### Point defects in crystals that contain hafnium: gap between filled and empty levels and maximum shift of a host atom from calculation

The gap between filled and empty levels and maximum shift of a host atom shown for these 11 point defects in crystals that contain hafnium are calculated values, obtained with PBEsol in the unnamed code.

| crystal | crystal structure | defect | gap between filled and empty levels (eV) | max. shift of a host atom (Å) |
|---|---|---|---|---|
| ZrHfTi2O8 | C222 | Hf-on-Ti antisite, cell of 36 atoms | 2.63 | 0.12 |
| HfTiPb2O6 | Pmm2 | Hf-on-Ti antisite, cell of 40 atoms | 2.32 | 0.14 |
| KLaHf2O6 | I-42m | O vacancy (4-fold site), cell of 39 atoms | 1.01 | 0.25 |
| HfSiO4 | F-43m | Si vacancy, cell of 23 atoms | 0.26 | 0.61 |
| Zr2HfTiO8 | C222 | Ti interstitial, cell of 37 atoms | 0.08 | 0.59 |
| HfTi3O8 | C222 | Ti interstitial, cell of 37 atoms | 0.00 | 0.51 |
| ZrHfTeS3 | – | Te-on-S antisite (site 2 of 3), sheet, cell of 36 atoms | 0.00 | 0.06 |
| Hf3N4 | I-43d | Hf vacancy, cell of 27 atoms | 0.00 | 0.76 |
| Zr2HfGeO8 | Pm | Li interstitial, cell of 25 atoms | 0.00 | 0.35 |
| Mg4HfTiO8 | C2/m | H interstitial, cell of 29 atoms | 0.00 | 0.25 |
| HfVO4 | P2_1 | Li interstitial, cell of 25 atoms | 0.00 | 0.09 |

Of all the crystals listed, the Hf vacancy in Hf3N4 has the largest maximum shift of a host atom (0.76 Å) and the Te-on-S antisite in ZrHfTeS3 the smallest maximum shift of a host atom (0.06 Å). There is no obvious trend linking maximum shift of a host atom to gap between filled and empty levels among these crystals.